Using VASP 6.6.1 with PBE+D3(BJ), I calculated the band gap and mean nearest-neighbour distance of 10 sheets that contain gallium, as listed below.

```
crystal	form	band gap (eV)	mean nearest-neighbour distance (Å)
GaIn2Te4	2 layers	0.000	2.78
GaTlTeSe	3 layers	0.000	2.66
GaIn2Se4	2 layers	0.000	2.58
GaInSe2	turned 180°, Se over a hollow	0.978	2.57
YGaSe3	2 layers	0.000	2.54
Ga2TeSe	turned 180°, Te over a hollow	0.892	2.51
Ga4TeSe3	single layer	1.588	2.49
GaIn2S4	single layer	0.000	2.45
GaInS2	parallel, S over S	1.583	2.44
GaBiCS	single layer	1.662	2.14
```

The smallest mean nearest-neighbour distance belonged to GaBiCS (2.14 Å) and the largest mean nearest-neighbour distance to GaIn2Te4 (2.78 Å). Crystals with a larger mean nearest-neighbour distance mostly had a smaller band gap. One exception was GaInSe2: its mean nearest-neighbour distance was larger than that of GaIn2S4 (2.57 Å against 2.45 Å), yet its band gap was larger (0.978 eV against 0.000 eV). GaIn2Se4 and GaInSe2 had nearly the same mean nearest-neighbour distance (2.58 Å and 2.57 Å) but clearly different band gap: 0.000 eV against 0.978 eV.